# Crystals of four elements: calculated density, band gap and volume per atom

The table below contains 11 crystals of four elements, together with their density, band gap and volume per atom as calculated in VASP with rSCAN. The mean atomic mass is given by the formula of each crystal and does not come from the calculations.

```
crystal,structure,density (g/cm³),mean atomic mass (u),band gap (eV),volume per atom (Å³)
K2NbVO6,Fm-3m,4.43,31.8,0.8,11.9
CaGeCO,P3m1,3.42,35.2,0.0,17.1
ScAlInN3,P3m1,5.89,38.1,2.1,10.8
SrGeCO,P3m1,4.09,47.1,0.0,19.1
NaLaSn2O6,Fm-3m,6.30,49.5,2.5,13.1
AlGaIn2P4,Cm,4.09,56.3,1.6,22.9
TaNb4C2N3,P-6m2,9.13,61.9,0.0,11.2
Al4Bi2SbAs,P-42m,5.15,90.3,0.7,29.1
AlGaBiAs,Pmm2,5.78,95.2,0.0,27.3
LaBiTe2F2,P3m1,6.46,106.8,1.2,27.5
MgHgTeSe,R3m,5.78,107.9,0.6,31.0
```

Of all crystals listed, MgHgTeSe has the largest volume per atom (31.0 Å³), while ScAlInN3 has the smallest (10.8 Å³). On the whole, a larger volume per atom goes together with a higher mean atomic mass in this table.

The tendency does not hold for every pair. For CaGeCO, the volume per atom is larger than for TaNb4C2N3 (17.1 Å³ and 11.2 Å³), but the mean atomic mass is lower (35.2 u and 61.9 u). A further exception is K2NbVO6. Its volume per atom of 11.9 Å³ is larger than the 10.8 Å³ of ScAlInN3, yet its mean atomic mass, 31.8 u, is lower than that of ScAlInN3 (38.1 u).

These calculations say nothing about whether each crystal can be made. Some of them exist only on paper.